**Elastic constant C33 and elastic constant C12 for a set of crystals that contain germanium**

For each of 9 crystals that contain germanium, the table lists the elastic constant C33 and elastic constant C12. These are computed values, obtained with PBEsol as implemented in the unnamed code.

| crystal | C33 (GPa) | C12 (GPa) |
|---|---|---|
| GeO2 (I-42d) | 48 | -6 |
| GeSn2Se2S (P3m1) | 59 | 26 |
| CuGePS (R3m) | 178 | 67 |
| Ge2SeS (P4/mmm) | 192 | 67 |
| Pt4GeTe5 (R-3m) | 134 | 72 |
| ScNiGe (P-62m) | 225 | 76 |
| ZrCoGe2 (P4/nmm) | 190 | 98 |
| NbMoGe4 (P4/mmm) | 351 | 132 |
| HfTaGe (I4/mmm) | 337 | 183 |

The highest elastic constant C12 in the table belongs to HfTaGe, at 183 GPa. The lowest belongs to GeO2, at -6 GPa. Crystals with a higher elastic constant C12 mostly have a higher elastic constant C33 as well. The tendency does not hold for Pt4GeTe5 and Ge2SeS. With 72 GPa against 67 GPa, Pt4GeTe5 has the higher elastic constant C12, but with 134 GPa against 192 GPa, its elastic constant C33 is lower.